Listed in the table are the density, band gap and mean nearest-neighbour distance of 12 crystals that contain indium, computed with r2SCAN using the VASP code.

```
crystal	structure	density (g/cm³)	band gap (eV)	mean nearest-neighbour distance (Å)
Al2In4Sb3N3	Cm	5.63	0.000	2.2485
ZnIn2SnO6	P-6m2	6.64	0.000	2.0399
Y3In2BN6	P4mm	6.16	0.000	1.9868
InCuO	P4_222	6.07	0.000	1.9858
Ga3InSb4	P-4m2	5.54	0.170	2.6861
GaIn3P4	P3m1	4.59	0.757	2.4855
GaInN2	Cm	6.57	0.810	2.0043
Al3InSb4	P-43m	4.59	1.192	2.7024
Sc3AlIn2N6	Cm	5.79	1.800	2.1862
InBN2	I-42d	6.61	2.209	1.7545
InBiO3	Pnma	8.95	2.987	2.1865
ScInO3	R3c	5.61	3.471	2.0830
```

As a rule, though not without exceptions, the crystals whose density is higher have a smaller mean nearest-neighbour distance. Look at InBiO3 and InCuO to see that the rule is not strict: InBiO3 has a higher density (8.95 g/cm³ against 6.07 g/cm³), but a larger mean nearest-neighbour distance (2.1865 Å against 1.9858 Å). If we separate out the 4 crystals that contain oxygen, their density averages 6.82 g/cm³, against 5.69 g/cm³ for the others. Although the density is almost equal for Ga3InSb4 (5.54 g/cm³) and ScInO3 (5.61 g/cm³), their mean nearest-neighbour distance differs clearly, 2.6861 Å against 2.0830 Å.